# Band gaps for a set of crystals that contain arsenic

The following table covers 15 crystals that contain arsenic. The band gaps given there were calculated in PySCF with HSE06. All structures had first been relaxed with PBEsol, and the calculations were made on those. Unlike the other columns, the mean atomic mass is taken from the formula rather than from the calculations.

| crystal | structure | mean atomic mass (u) | band gap (eV) |
|---|---|---|---|
| CsIn2Ag2As3 | P-4m2 | 100.38 | 0.0 |
| In4SbAs2P | Pmm2 | 95.23 | 0.2 |
| KSn2AsBr2 | P-6m2 | 85.21 | 0.0 |
| Ga4SbAs2P | Pmm2 | 72.68 | 1.0 |
| Al4Sb3As | P-43m | 68.52 | 1.4 |
| Al3GaSb2As2 | Pm | 68.00 | 1.1 |
| Al3BSb2As2 | Pmm2 | 60.64 | 0.5 |
| KZnAs | P6_3/mmc | 59.80 | 1.2 |
| AlAs | wurtzite | 50.95 | 2.5 |
| AlB3As4 | P-43m | 44.89 | 1.6 |
| BAs | zinc blende | 42.87 | 1.9 |
| Al2AsP | Pmn2_1 | 39.96 | 2.4 |
| B2AsP | P-4m2 | 31.88 | 1.8 |
| BAsO4 | I-4 | 24.95 | 6.3 |
| B4AsN3 | P-43m | 20.02 | 1.7 |

The band gap and the mean atomic mass tend to move in opposite directions: crystals with a larger band gap mostly show a lower mean atomic mass. This does not hold for AlAs and B4AsN3. The band gap of AlAs is larger, at 2.5 eV against 1.7 eV, but its mean atomic mass is higher, at 50.95 u against 20.02 u.